# Computed Poisson's ratio and band gap for a set of crystals of space group R3

For each of 12 crystals of space group R3, the Poisson's ratio and band gap were calculated using PBEsol as implemented in the unnamed code, and the results are collected in the following table.

| crystal | Poisson's ratio | band gap (eV) |
|---|---|---|
| Sc3InO6 | 0.31 | 3.949 |
| Li7NbO6 | 0.25 | 3.817 |
| MgZnSi2O6 | 0.28 | 4.570 |
| MgZn3Cd2O6 | 0.38 | 0.619 |
| Mg2HfTiO6 | 0.28 | 3.831 |
| YAlIn2O6 | 0.31 | 2.540 |
| SiBPN4 | 0.32 | 4.115 |
| ScFeBi2O6 | 0.33 | 0.874 |
| Y3InO6 | 0.32 | 3.601 |
| Si13Ge | 0.23 | 0.457 |
| Al2GaInS6 | 0.30 | 1.626 |
| Li2TaNbO6 | 0.24 | 3.538 |

Across the table, the Poisson's ratio is highest for MgZn3Cd2O6 (0.38) and lowest for Si13Ge (0.23). Within this set, the band gap shows no systematic dependence on the Poisson's ratio.

Calculations of this kind do not show whether all of these crystals can be made, and some of them exist only on paper.